Log entry: band gap, ionisation energy and surface energy of films with (010) faces

For 16 films with (010) faces I ran PBE calculations in GPAW to get the band gap, ionisation energy and surface energy. The values are in the table.

```
crystal,crystal structure,film,band gap (eV),ionisation energy (eV),surface energy (J/m²)
Sn2Sb2Se5(010),Cm,11.8 Å,0.9,4.723,0.1
Ag2S(010),Cmcm,14.8 Å,1.2,5.443,0.1
Ge4SnTe4S(010),Cm,8.4 Å,0.8,4.813,0.2
LiAg3Br4(010),C2/m,10.2 Å,1.3,5.500,0.2
Cd3Te2Se(010),Imm2,20.6 Å,0.9,5.331,0.2
Cd4Se3S(010),Cm,10.8 Å,1.4,5.828,0.2
Ge2SnTe2S(010),Cm,6.3 Å,0.6,4.767,0.3
Sb4Te3Se3(010),C2/m,6.2 Å,0.2,4.831,0.3
In3Sb2As(010),Imm2,6.9 Å,0.4,4.764,0.4
GaAlSb2(010),Pmc2_1,7.6 Å,0.7,4.738,0.5
BaGa2As2(010),P2_1/c,10.1 Å,0.6,4.017,0.7
SiGeO4(010),P2_1/c,4.4 Å,3.1,8.646,0.8
ZrHfO4(010),Cmmm,13.8 Å,3.5,7.321,0.9
GeSnO4(010),P2_1/c,5.0 Å,1.3,7.598,1.1
GeO2(010),Pbcn,13.5 Å,1.3,7.715,1.3
MgSiN2(010),Pna2_1,16.2 Å,3.0,5.485,1.9
```

SiGeO4(010) has the highest ionisation energy in the table (8.646 eV), and BaGa2As2(010) has the lowest ionisation energy (4.017 eV). Where the band gap is larger, the ionisation energy is usually higher too. The rule is not strict. Compare Sn2Sb2Se5(010) and Sb4Te3Se3(010). The band gap of Sn2Sb2Se5(010) is larger (0.9 eV against 0.2 eV), and still its ionisation energy is lower (4.723 eV against 4.831 eV). Taking only the 4 crystals that contain oxygen, I get a mean ionisation energy of 7.820 eV. The others give 5.020 eV.